Below we give the volume per atom and density of states near the Fermi level for 13 crystals that contain vanadium, as calculated with revTPSS in VASP 6.6.1. The mean atomic mass does not come from the calculations but follows directly from the formula.

| crystal | structure | volume per atom (Å³) | mean atomic mass (u) | DOS within 0.2 eV of the Fermi level (states/eV per atom) |
|---|---|---|---|---|
| Ti2VC3 | P-3m1 | 9.642 | 30 | 0.3 |
| VSi2 | P6_222 | 12.415 | 36 | 0.6 |
| ZrTiVN3 | P3m1 | 10.058 | 39 | 0.5 |
| NbVC2 | P4/mmm | 10.143 | 42 | 0.5 |
| ZrTi2VSi4 | Pmmm | 14.611 | 44 | 0.6 |
| Zr2VC3 | P-3m1 | 11.534 | 45 | 0.4 |
| Ti2VSi4Ge2 | C222 | 13.711 | 45 | 0.3 |
| Ti2TaVSi4 | Pmmm | 14.107 | 55 | 0.5 |
| VGa2 | P6_222 | 14.490 | 63 | 0.8 |
| VWC2 | Pmm2 | 9.763 | 65 | 0.7 |
| VAs2 | P6_222 | 15.036 | 67 | 0.7 |
| V3Pd2 | I4/mmm | 13.694 | 73 | 0.9 |
| VRu | CsCl type | 13.220 | 76 | 1.6 |

We split the table into the 5 crystals that contain titanium and the others. Their mean density of states near the Fermi level is 0.4 states/eV per atom and 0.8 states/eV per atom, respectively. A higher density of states near the Fermi level mostly goes with a higher mean atomic mass in this set. Compared with Zr2VC3, VSi2 has a higher density of states near the Fermi level (0.6 states/eV per atom against 0.4 states/eV per atom), yet a lower mean atomic mass (36 u against 45 u), contrary to the trend. ZrTiVN3 and Ti2VSi4Ge2 form another exception. ZrTiVN3 has the higher density of states near the Fermi level (0.5 states/eV per atom versus 0.3 states/eV per atom), yet its mean atomic mass is lower (39 u versus 45 u).